**Overview of maximum gap near the Fermi level, distance to the site's neighbours and change in volume per atom for chlorine-doped crystals**

I've put the maximum gap near the Fermi level, distance to the site's neighbours and change in volume per atom of 14 chlorine-doped crystals into the table below. The figures come from PBEsol calculations run in VASP 6.6.1.

```
crystal,crystal structure,defect,max. gap near the Fermi level (eV),mean distance to neighbours (Å),change in volume (%)
Al2O3,C2/m,"Cl-doped, cell of 30 atoms",3.91,2.245,5.32
Mg4ZnO5,C2/m,"Cl-doped, cell of 30 atoms",3.07,2.381,7.33
MgZnO2,R-3m,"Cl-doped, −3% biaxial strain in the (0001) plane, cell of 28 atoms",2.43,2.354,4.15
K2S,antifluorite,"Cl-doped, cell of 24 atoms",1.99,3.351,3.06
Al2CdS4,spinel,"Cl-doped, cell of 28 atoms",1.97,2.709,1.03
LiO,P-62m,"Cl-doped, cell of 36 atoms",1.96,2.314,21.21
ZnSiO3,Imm2,"Cl-doped, cell of 30 atoms",1.88,2.121,7.24
MgZnSe2,P3m1,"Cl-doped, cell of 36 atoms",1.52,2.667,1.40
Zn3SeS2,P3m1,"Cl-doped, cell of 24 atoms",1.29,2.543,2.92
TiSiO4,Cmmm,"Cl-doped, cell of 24 atoms",1.06,2.228,4.75
Zn2TeSe,P-4m2,"Cl-doped, cell of 32 atoms",0.87,2.629,1.15
ZnCdSeS,Pmm2,"Cl-doped, cell of 32 atoms",0.86,2.692,2.22
MnS,R-3m,"Cl-doped, cell of 28 atoms",0.61,2.739,-0.26
CdSe,zinc blende,"Cl-doped, cell of 32 atoms",0.45,2.786,1.19
```

There is a general tendency for the distance to the site's neighbours to be smaller where the change in volume per atom is larger. There are exceptions, such as Cl-doped K2S compared with Cl-doped Zn2TeSe. The change in volume per atom is larger for Cl-doped K2S, at 3.06 % rather than 1.15 %, and yet the distance to the site's neighbours is larger, at 3.351 Å rather than 2.629 Å. The mean change in volume per atom is 8.33 % for the 6 crystals that contain oxygen and 1.59 % for all the others.